### The minimum direct gaps of crystals that contain lead

This table collects 16 crystals that contain lead together with their minimum direct gaps. The values come from calculations with rSCAN, run in VASP 6.6.1. Keep in mind that the structures were first relaxed with PBE, and only then were the values calculated with another method. The mean atomic mass in the table is not a result of the calculations. It follows directly from the chemical formula.

| crystal | mean atomic mass (u) | minimum direct gap (eV) |
|---|---|---|
| Na2PbO2 (C2/c) | 57.04 | 2.3 |
| BaSn2PbO6 (Amm2) | 67.79 | 2.0 |
| Pb5Te4Se (C2/m) | 162.54 | 1.0 |
| PbS (rock salt) | 119.63 | 0.8 |
| HfPbO3 (cubic perovskite) | 86.74 | 2.9 |
| SnPb4SeS4 (R3m) | 115.47 | 0.5 |
| SnPb2S4 (Ama2) | 94.48 | 2.1 |
| ZnPbSe2 (P3m1) | 107.63 | 1.6 |
| PbSe (rock salt) | 143.09 | 0.7 |
| BaHf2PbO6 (Amm2) | 79.75 | 4.3 |
| Pb6Te2SeS3 (P2/m) | 139.46 | 0.5 |
| BaPbSeS (R3m) | 113.89 | 2.0 |
| HfSnPb2O6 (P4/mmm) | 80.76 | 2.9 |
| Pb5Se4S (Immm) | 138.39 | 0.7 |
| Pb5SeS4 (C2/m) | 124.32 | 0.7 |
| HgPb2S3 (P-3m1) | 118.53 | 0.7 |

Averaged over the 3 crystals that contain hafnium, the minimum direct gap is 3.4 eV. Over all the others, it is 1.2 eV. As a general tendency, the mean atomic mass is lower where the minimum direct gap is larger. The trend is not followed by Pb5Te4Se and SnPb4SeS4. The minimum direct gap of Pb5Te4Se is larger (1.0 eV, against 0.5 eV for SnPb4SeS4), while the mean atomic mass of Pb5Te4Se, at 162.54 u, is higher than the 115.47 u of SnPb4SeS4. Keep in mind that calculations like these don't tell us whether all of these crystals can actually be made. Some of them exist only on paper.